Collected below are 10 point defects in crystals that contain indium and their change in volume per atom and distance to the site's neighbours, each value the result of a PBE calculation in GPAW.

\begin{tabular}{lrrrr}
\hline
crystal & crystal structure & defect & change in volume (\%) & mean distance to neighbours (Å) \\
\hline
InN & wurtzite & Zn-doped, cell of 36 atoms & -1.25 & 2.08 \\
Al2In2SbAs2P & Pm & 25\% Si & -0.43 & 2.56 \\
GaInAs2 & P-4m2 & 25\% Ge, +1.5\% biaxial strain in the (001) plane & 0.98 & 2.57 \\
AlGa4InSb6 & P3m1 & Zn-doped, cell of 36 atoms & -0.44 & 2.66 \\
Ga3InSb4 & Amm2 & 6.25\% Sn & -0.01 & 2.71 \\
In6Sb2As3P & P3m1 & Cd-doped, cell of 36 atoms & -0.43 & 2.72 \\
Al2InAs3 & P3m1 & Pb-doped, −1\% biaxial strain in the (0001) plane, cell of 24 atoms & 2.21 & 2.76 \\
InCuSe2 & I-42d & 25\% Sn & 1.67 & 2.76 \\
In2SeS2 & C2 & 12.5\% Br & 4.25 & 3.02 \\
InAg & WC type & Au-doped, cell of 36 atoms & 0.63 & 3.13 \\
\hline
\end{tabular}

As a rule, change in volume per atom and distance to the site's neighbours rise together in this table. The tendency has exceptions, among them GaInAs2 with 25% Ge and Cd-doped In6Sb2As3P. Although the change in volume per atom of GaInAs2 with 25% Ge is larger, at 0.98 % against -0.43 %, its distance to the site's neighbours is smaller: 2.57 Å against 2.72 Å. On average, the change in volume per atom comes to -0.33 % for the 4 crystals that contain antimony, and to 1.42 % for the rest.